# Crystals of space group P6_3mc compared by band gaps

For 8 crystals of space group P6_3mc we tabulate the band gaps. These are computed results, obtained with PW91 using VASP. The geometries used here come from an earlier relaxation with PBE. The column of mean atomic masses needs no calculation, since it comes straight from the formula.

```
crystal,mean atomic mass (u),band gap (eV)
PbS,119.6,0.5
TaC,96.5,0.0
AuGeN,94.5,0.0
SnC,65.4,0.7
AgGeN,64.8,0.0
MoN,55.0,0.0
NaGeN,36.5,1.5
TiC,29.9,0.2
```

In this table there is no clear relation between the band gap and the mean atomic mass.